The table collects calculated maximum shift of a host atom, outward shift of the neighbours and defect formation energy for 8 point defects in crystals that contain bismuth. The method was SevenNet-l3i5, and the program SevenNet.

| crystal | crystal structure | defect | max. shift of a host atom (Å) | mean outward shift of neighbours (Å) | defect formation energy (eV) |
|---|---|---|---|---|---|
| Bi | R-3m | Bi vacancy, cell of 31 atoms | 0.25 | -0.217 | 0.9 |
| TaBiSN2 | P-6m2 | Bi vacancy, cell of 29 atoms | 0.20 | 0.097 | 1.8 |
| Bi2Sb2Te5Se | – | Te-on-Bi antisite (next to 1 Se and 5 Te), sheet, cell of 20 atoms | 0.17 | -0.078 | 0.9 |
| Ti4Bi2O11 | C2/m | Bi vacancy, cell of 33 atoms | 0.34 | 0.247 | 5.8 |
| MnBi2Te4 | – | Te vacancy (next to 3 Mn), sheet, cell of 27 atoms | 0.30 | 0.297 | 1.2 |
| GeBi2O5 | Cmc2_1 | Bi vacancy, cell of 31 atoms | 0.77 | 0.390 | 6.5 |
| NaBiS2 | R-3m | Na-on-Bi antisite, cell of 28 atoms | 0.12 | 0.082 | -0.1 |
| In2Ag3BiO6 | C2/m | Ag vacancy (site 2 of 2), cell of 35 atoms | 0.13 | 0.113 | 0.3 |

No crystal in the table exceeds the Bi vacancy in GeBi2O5 in defect formation energy, which reaches 6.5 eV there, and none falls below the Na-on-Bi antisite in NaBiS2, at -0.1 eV. On the whole, the maximum shift of a host atom is larger where the defect formation energy is higher, though the tendency is not without exceptions. An exception is the Bi vacancy in TaBiSN2: its defect formation energy is higher than that of the Bi vacancy in Bi (1.8 eV against 0.9 eV), yet its maximum shift of a host atom is smaller (0.20 Å against 0.25 Å).

Each defect is taken to be neutral, and its energy is calculated for atoms exchanged with the pure elements.